### Crystals of space group Cm that contain phosphorus: computed density, Poisson's ratio and bulk modulus

For 10 crystals of space group Cm that contain phosphorus, the density, Poisson's ratio and bulk modulus were computed with MACE-MPA-0 in MACE 0.3.16. The table shows them.

```
crystal        density (g/cm³)  Poisson's ratio  bulk modulus (GPa)
In12BiSb4AsP6            5.233            0.339               48.31
In4Sb2AsP                5.244            0.326               46.31
Al12BiSb4AsP6            3.634            0.319               70.30
Al8In2Sb4AsP5            3.834            0.309               67.88
Al8In2As5P5              3.523            0.308               82.48
Al4Sb2AsP                3.727            0.305               65.44
Nb2AsP3                  5.952            0.297              164.50
Ga12BiSb4AsP6            4.973            0.289               55.27
Nb4AsP3                  7.002            0.280              202.68
Ta3AsP2                 11.654            0.246              206.14
```

The bulk modulus is highest for Ta3AsP2 (206.14 GPa) and lowest for In4Sb2AsP (46.31 GPa). The bulk modulus and the Poisson's ratio mostly run opposite: where the bulk modulus is higher, the Poisson's ratio tends to be lower. Compare Al12BiSb4AsP6 with Ga12BiSb4AsP6: bulk modulus 70.30 GPa against 55.27 GPa, Poisson's ratio 0.319 against 0.289. The bulk modulus of Al12BiSb4AsP6 is higher, and still its Poisson's ratio is higher.